For this exercise we computed the longitudinal speed of sound, elastic constant C12, formation energy and density of 15 crystals that contain vanadium with r2SCAN, using VASP, and collected the results in the following table.

| crystal | structure | longitudinal speed of sound (km/s) | C12 (GPa) | formation energy (eV/atom) | density (g/cm³) |
|---|---|---|---|---|---|
| VRh3 | Cu3Au type | 6.75 | 199.2 | -0.4163 | 11.07 |
| VRu3 | Cu3Au type | 6.74 | 237.2 | -0.0936 | 10.89 |
| V2FeW | Heusler | 6.14 | 140.3 | 0.0293 | 10.87 |
| VMo | CsCl type | 6.18 | 160.2 | -0.1342 | 8.51 |
| V2FeMo | Heusler | 7.00 | 127.9 | -0.0414 | 8.17 |
| VFeSb | half-Heusler | 5.80 | 106.4 | -0.1169 | 7.97 |
| HfV3C4 | Pm-3m | 8.38 | 134.3 | -0.5905 | 7.96 |
| V2Sn | I4/mmm | 5.82 | 134.5 | -0.0879 | 7.77 |
| V2In | I4/mmm | 5.95 | 114.5 | -0.0129 | 7.53 |
| VAlFe2 | Heusler | 8.11 | 128.5 | -0.2833 | 6.95 |
| V2Ga | I4/mmm | 6.52 | 158.6 | -0.2470 | 6.92 |
| VN | NiAs type | 10.07 | 224.8 | -1.2517 | 6.35 |
| NbV3C4 | Pm-3m | 9.80 | 136.5 | -0.5540 | 6.34 |
| VN | rock salt | 9.57 | 178.0 | -1.1830 | 6.23 |
| VAl3 | I4/mmm | 8.60 | 101.5 | -0.3459 | 3.80 |

Of all the crystals here, VN (NiAs type) has the highest longitudinal speed of sound (10.07 km/s), while VFeSb has the lowest (5.80 km/s). As a rule, though not without exceptions, the crystals whose longitudinal speed of sound is higher are those whose formation energy is lower. Not every pair follows the trend. Compare V2FeMo and VMo: the longitudinal speed of sound is 7.00 km/s for V2FeMo and 6.18 km/s for VMo, while the formation energy is -0.0414 eV/atom and -0.1342 eV/atom, so here the formation energy is higher for the crystal whose longitudinal speed of sound is higher.